**Calculated shear modulus, bulk modulus and elastic constant C11 of crystals that contain gold**

The following table gives calculated values of the shear modulus, bulk modulus and elastic constant C11 for 8 crystals that contain gold. All calculations were carried out with LDA in Quantum ESPRESSO.

```
crystal           shear modulus (GPa)  bulk modulus (GPa)  C11 (GPa)
Sc3AuN (Pm-3m)                  61.02               139.9        220
YAu2 (I4/mmm)                   45.95               127.9        155
HfAu2 (I4/mmm)                  41.92               193.3        207
ZrAu2 (I4/mmm)                  38.36               181.8        194
MgAu (CsCl type)                34.78               103.3        122
Li3Au (Fm-3m)                   11.57                43.4         46
Ag3AuS2 (R32)                    6.87                70.5        102
AuBr (rock salt)                 3.81                79.4         85
```

The values of the elastic constant C11 spanned the range between Li3Au, with 46 GPa, and Sc3AuN, with 220 GPa. The bulk modulus and the elastic constant C11 went largely together: a higher bulk modulus usually came with a higher elastic constant C11. One exception was HfAu2: its bulk modulus was higher than that of Sc3AuN (193.3 GPa against 139.9 GPa), yet its elastic constant C11, 207 GPa, was lower than the 220 GPa of Sc3AuN.